**Computed band gap, mean nearest-neighbour distance and ionisation energy for films with (100) faces that contain phosphorus**

For 12 films with (100) faces that contain phosphorus, the table gives the band gap, mean nearest-neighbour distance and ionisation energy as PBEsol calculations in VASP yield them.

```
crystal          crystal structure    film  band gap (eV)  mean nearest-neighbour distance (Å)  ionisation energy (eV)
Al3In2AsP4(100)               Imm2   6.0 Å           0.49                               2.3981                     5.4
Al3Ga2As4P(100)              I-4m2   6.0 Å           0.17                               2.4183                     5.2
Ga5P4N(100)                   Imm2   7.4 Å           1.43                               2.1605                     5.5
Ga2InP3(100)                  Imm2   7.9 Å           1.19                               2.3656                     5.3
GaIn4P5(100)                  Imm2   6.1 Å           0.53                               2.4578                     5.2
GaPO4(100)                     I-4   7.4 Å           3.18                               1.5901                     8.6
Al5AsP4(100)                   I-4   8.7 Å           0.53                               2.3546                     5.3
AlGa2P3(100)                 I-4m2   5.8 Å           0.34                               2.3381                     5.5
In5P3N2(100)                  Imm2   5.8 Å           0.64                               2.2774                     5.0
Al5As4P(100)                 I-4m2   6.0 Å           0.22                               2.4188                     5.4
In5SbAs2P2(100)              I-4m2   4.3 Å           1.08                               2.5546                     4.8
Ca4P2O(100)                 I4/mmm  11.1 Å           0.19                               2.4948                     2.9
```

The mean nearest-neighbour distance ranges from 1.5901 Å for GaPO4(100) to 2.5546 Å for In5SbAs2P2(100). On the whole, the mean nearest-neighbour distance falls as the ionisation energy rises: where the ionisation energy is higher, the mean nearest-neighbour distance is mostly smaller. Al5As4P(100) and In5P3N2(100) run against this trend: Al5As4P(100) has the higher ionisation energy (5.4 eV against 5.0 eV), yet its mean nearest-neighbour distance is larger, 2.4188 Å against 2.2774 Å.